### Calculated outward shift of the neighbours and maximum gap near the Fermi level of point defects in crystals that contain sulfur

For 8 point defects in crystals that contain sulfur, we calculated the outward shift of the neighbours and maximum gap near the Fermi level with PBEsol as implemented in GPAW.

\begin{tabular}{lrrrr}
\hline
crystal & crystal structure & defect & mean outward shift of neighbours (Å) & max. gap near the Fermi level (eV) \\
\hline
MoS2 & – & Mo vacancy, sheet, cell of 35 atoms & 0.1 & 0.61 \\
SnSeS & – & Se-on-S antisite (site 2 of 3), sheet, cell of 27 atoms & 0.0 & 0.85 \\
CdS & zinc blende & S-on-Cd antisite, cell of 32 atoms & 0.0 & 0.93 \\
Mo4Se7S & – & Se vacancy (site 1 of 3), sheet, cell of 35 atoms & 0.0 & 1.09 \\
Cd5HgS6 & Cm & Cd vacancy (site 1 of 5), cell of 23 atoms & -0.1 & 0.88 \\
Zn2SeS & P-4m2 & S vacancy, cell of 31 atoms & -0.2 & 1.93 \\
GaS & – & S vacancy, sheet, cell of 35 atoms & -0.2 & 1.11 \\
Zn2BeCdS4 & P3m1 & Cd vacancy, cell of 31 atoms & -0.3 & 1.98 \\
\hline
\end{tabular}

On the whole, the maximum gap near the Fermi level and the outward shift of the neighbours move in opposite directions, with a larger maximum gap near the Fermi level mostly matching a smaller outward shift of the neighbours. A departure from this pattern appears for the Se vacancy in Mo4Se7S and the Cd vacancy in Cd5HgS6. The maximum gap near the Fermi level is larger for the Se vacancy in Mo4Se7S (1.09 eV) than for the Cd vacancy in Cd5HgS6 (0.88 eV), yet the outward shift of the neighbours is larger for the Se vacancy in Mo4Se7S (0.0 Å) than for the Cd vacancy in Cd5HgS6 (-0.1 Å).